Work function, surface energy and mean nearest-neighbour distance computed for a set of films with (0001) faces

The table lists work function, surface energy and mean nearest-neighbour distance for 7 films with (0001) faces, calculated with LDA in the unnamed code.

```
crystal	crystal structure	film	work function (eV)	surface energy (J/m²)	mean nearest-neighbour distance (Å)
Ti2O3(0001)	R-3c	11.5 Å	3.41	2.10	1.92
MoSn2(0001)	P6_222	12.3 Å	4.47	1.32	2.75
InMo3Se3(0001)	P6_3/m	6.7 Å	4.55	1.16	2.61
Te(0001)	P3_121	10.0 Å	4.59	0.55	2.79
Ag(0001)	P6_3/mmc	7.1 Å	4.84	1.13	2.82
Ru3Mo(0001)	P6_3/mmc	8.6 Å	5.03	2.93	2.53
Co(0001)	hcp	9.9 Å	5.40	2.79	2.38
```

The surface energy ranges from 0.55 J/m² for Te(0001) to 2.93 J/m² for Ru3Mo(0001). There is a general tendency for a larger mean nearest-neighbour distance to go with a lower surface energy. The comparison of Ru3Mo(0001) with Ti2O3(0001) runs against the tendency: the mean nearest-neighbour distance of Ru3Mo(0001) is larger (2.53 Å against 1.92 Å), whereas its surface energy is higher (2.93 J/m² against 2.10 J/m²).